Table of bulk modulus and Poisson's ratio for crystals that contain platinum

Here you will find 14 crystals that contain platinum, each with its bulk modulus and Poisson's ratio as calculated in UPET 0.3.1 at the PET-OMat-S level.

```json
[
  {"crystal": "ZrPt7Si5Ge3", "structure": "Pm", "bulk modulus (GPa)": 142.1, "Poisson's ratio": 0.37},
  {"crystal": "Pt6SiGe3", "structure": "C2/m", "bulk modulus (GPa)": 171.7, "Poisson's ratio": 0.36},
  {"crystal": "Al8CoNiPt2Ru4", "structure": "I4/mmm", "bulk modulus (GPa)": 182.3, "Poisson's ratio": 0.28},
  {"crystal": "PtRu3", "structure": "Cu3Au type", "bulk modulus (GPa)": 284.4, "Poisson's ratio": 0.24},
  {"crystal": "Fe3Ni2Pt", "structure": "P4/mmm", "bulk modulus (GPa)": 171.9, "Poisson's ratio": 0.28},
  {"crystal": "PtSn3Se7S", "structure": "Cm", "bulk modulus (GPa)": 31.4, "Poisson's ratio": 0.24},
  {"crystal": "Ni2Pt2W", "structure": "C2/m", "bulk modulus (GPa)": 243.5, "Poisson's ratio": 0.33},
  {"crystal": "InPtSn", "structure": "P4/mmm", "bulk modulus (GPa)": 88.0, "Poisson's ratio": 0.39},
  {"crystal": "PdPtGe", "structure": "I-4m2", "bulk modulus (GPa)": 155.0, "Poisson's ratio": 0.38},
  {"crystal": "Al6Cu3PtRu2", "structure": "P4/mmm", "bulk modulus (GPa)": 149.5, "Poisson's ratio": 0.30},
  {"crystal": "Co5Ni2Pt3", "structure": "P4/mmm", "bulk modulus (GPa)": 121.9, "Poisson's ratio": 0.17},
  {"crystal": "CoNiPdPt", "structure": "P4mm", "bulk modulus (GPa)": 170.4, "Poisson's ratio": 0.29},
  {"crystal": "Zr3HfPt4Ge4", "structure": "P-43m", "bulk modulus (GPa)": 142.0, "Poisson's ratio": 0.32},
  {"crystal": "ScIn3Pt2", "structure": "R3m", "bulk modulus (GPa)": 89.0, "Poisson's ratio": 0.38}
]
```

Knowing the bulk modulus of a crystal in this table tells you little about its Poisson's ratio. Splitting the table helps here: 3 crystals contain ruthenium, with a mean bulk modulus of 205.4 GPa, against 138.8 GPa for the others.